Below you will find 6 crystals of space group P4/nmm that contain selenium. Their bulk modulus and lattice parameter a were computed with LDA in GPAW. The mean atomic mass column is not computed by the method. It is fixed by the formula of each crystal.

```
crystal  bulk modulus (GPa)  mean atomic mass (u)  a (Å)
CsLiSe                25.21                    73  4.551
NaLiSe                35.48                    36  4.103
NaAgSe                47.06                    70  4.126
NaCuSe                51.96                    55  3.970
ZrSiSe               129.53                    66  3.569
TiSiSe               134.69                    52  3.444
```

- On the whole, a larger lattice parameter a goes with a lower bulk modulus in this table. Expect some exceptions.
- Not every pair follows this. For NaAgSe the lattice parameter a is 4.126 Å and the bulk modulus is 47.06 GPa. For NaLiSe they are 4.103 Å and 35.48 GPa. So the larger lattice parameter a here comes with the higher bulk modulus.
- CsLiSe comes out on top in lattice parameter a, at 4.551 Å, while TiSiSe sits at the bottom with 3.444 Å.